## Calculated work function, mean nearest-neighbour distance and density of states near the Fermi level for films that contain bismuth

The table below lists the work function, mean nearest-neighbour distance and density of states near the Fermi level of 10 films that contain bismuth. All values were calculated with PBE in VASP 6.6.1.

| crystal | crystal structure | film | work function (eV) | mean nearest-neighbour distance (Å) | DOS within 0.2 eV of the Fermi level (states/eV per atom) |
|---|---|---|---|---|---|
| AlInBi2(11-20) | R-3m | 8.5 Å | 4.153 | 2.9627 | 0.58 |
| Mn3Bi2As(10-10) | – | 11 Å, As at the surface | 4.539 | 2.7426 | 0.48 |
| Ba4Al2BiSb(010) | – | 10 Å, Bi at the surface | 2.889 | 3.1707 | 0.91 |
| NaBi(110) | – | 7 Å, Na at the surface | 3.780 | 3.4118 | 0.92 |
| ZrInCuBi(100) | P4/nmm | 6.3 Å | 4.029 | 2.8708 | 0.63 |
| PdBi2(100) | I4/mmm | 5.0 Å | 3.974 | 2.8949 | 0.58 |
| InBi(100) | P4/nmm | 12.4 Å | 4.004 | 3.2251 | 0.57 |
| PtBi2(100) | I4/mmm | 8.5 Å | 4.352 | 2.8817 | 0.56 |
| AuBi2(111) | fluorite | 4.1 Å | 4.013 | 3.0059 | 0.62 |
| LuBi(001) | – | 12 Å, Bi at the surface | 4.048 | 3.0737 | 0.13 |

In most cases, a crystal with a larger work function has a lower density of states near the Fermi level. ZrInCuBi(100) departs from this tendency: its work function is larger than that of PdBi2(100) (4.029 eV against 3.974 eV), yet its density of states near the Fermi level is higher (0.63 states/eV per atom against 0.58 states/eV per atom). The density of states near the Fermi level of AuBi2(111) is 0.62 states/eV per atom and that of LuBi(001) is 0.13 states/eV per atom, a clear difference, even though their work function is nearly the same (4.013 eV and 4.048 eV). Among these crystals, the density of states near the Fermi level is highest for NaBi(110) (0.92 states/eV per atom) and lowest for LuBi(001) (0.13 states/eV per atom).